## The elastic constant C33, shear modulus and mean nearest-neighbour distance of crystals of space group I-4m2 from calculation

For 10 crystals of space group I-4m2, the elastic constant C33, shear modulus and mean nearest-neighbour distance were computed with LAMMPS using Stillinger-Weber. The values are collected in the table below.

| crystal | C33 (GPa) | shear modulus (GPa) | mean nearest-neighbour distance (Å) |
|---|---|---|---|
| Cd3Se2S | 93.7 | 34 | 2.579 |
| Zn3Se2S | 113.6 | 32 | 2.410 |
| Zn5TeSe2S2 | 106.4 | 30 | 2.435 |
| Cd2HgSe2S | 87.0 | 29 | 2.582 |
| Zn5Se2S3 | 109.0 | 28 | 2.381 |
| Zn2CdTe2Se | 84.6 | 24 | 2.597 |
| ZnHg6S7 | 94.3 | 22 | 2.498 |
| Hg3Se2S | 76.8 | 20 | 2.589 |
| Hg5TeS4 | 83.1 | 20 | 2.565 |
| Hg3TeS2 | 77.5 | 18 | 2.586 |

At the upper end of the elastic constant C33 values stands Zn3Se2S with 113.6 GPa. The lower end is held by Hg3Se2S, with 76.8 GPa. Crystals with a higher elastic constant C33 tend to have a smaller mean nearest-neighbour distance.

The tendency is not without exceptions. Thus Cd2HgSe2S has a higher elastic constant C33 than Hg5TeS4 (87.0 GPa against 83.1 GPa), yet its mean nearest-neighbour distance is larger: 2.582 Å compared with 2.565 Å. Averaged over the 5 crystals that contain zinc, the elastic constant C33 is 101.6 GPa, whereas the others average 83.6 GPa. A clear trend appears in Zn3Se2S 113.6 GPa, Cd3Se2S 93.7 GPa, Hg3Se2S 76.8 GPa: with each step down the group, the elastic constant C33 decreases.